# Crystals of space group Aem2: calculated lattice parameter a, density and formation energy

Here are the lattice parameter a, density and formation energy I calculated for 11 crystals of space group Aem2, using PBEsol as implemented in the unnamed code. The mean atomic mass is listed only for reference, since it follows from the formula rather than from the calculations.

| crystal | a (Å) | mean atomic mass (u) | density (g/cm³) | formation energy (eV/atom) |
|---|---|---|---|---|
| CdCu2SiS4 | 7.47 | 49 | 4.337 | -0.437 |
| TiZnCu2Se2S2 | 7.58 | 58 | 4.822 | -0.598 |
| Li2HgSiSe4 | 8.32 | 70 | 4.849 | -0.709 |
| Al2GaInN4 | 6.47 | 37 | 5.180 | -0.832 |
| CdCu2SiSe4 | 7.89 | 73 | 5.444 | -0.272 |
| CsErSe3S | 8.89 | 95 | 5.781 | -1.170 |
| GaFe2AgTe4 | 8.53 | 100 | 6.026 | 0.108 |
| In2HgTe4 | 8.82 | 134 | 6.479 | -0.249 |
| ZnAu2SnSe4 | 8.27 | 112 | 7.236 | -0.164 |
| Hf3TaSiGe | 8.98 | 136 | 12.732 | -0.695 |
| Hf3TaSiC | 8.53 | 126 | 13.373 | -0.454 |

The mean atomic mass and the lattice parameter a broadly go together here, so that a higher mean atomic mass usually comes with a larger lattice parameter a. Hf3TaSiC and CsErSe3S go against the trend. With a mean atomic mass of 126 u, Hf3TaSiC lies above CsErSe3S at 95 u, while its lattice parameter a is smaller, at 8.53 Å against 8.89 Å. Among the crystals that contain copper, of which there are 3, the mean lattice parameter a comes to 7.65 Å. The other crystals have a mean of 8.35 Å. The lattice parameter a ranges from 6.47 Å for Al2GaInN4 up to 8.98 Å for Hf3TaSiGe. Calculations like these leave open whether all of the crystals can be made, and some have so far only been described on paper.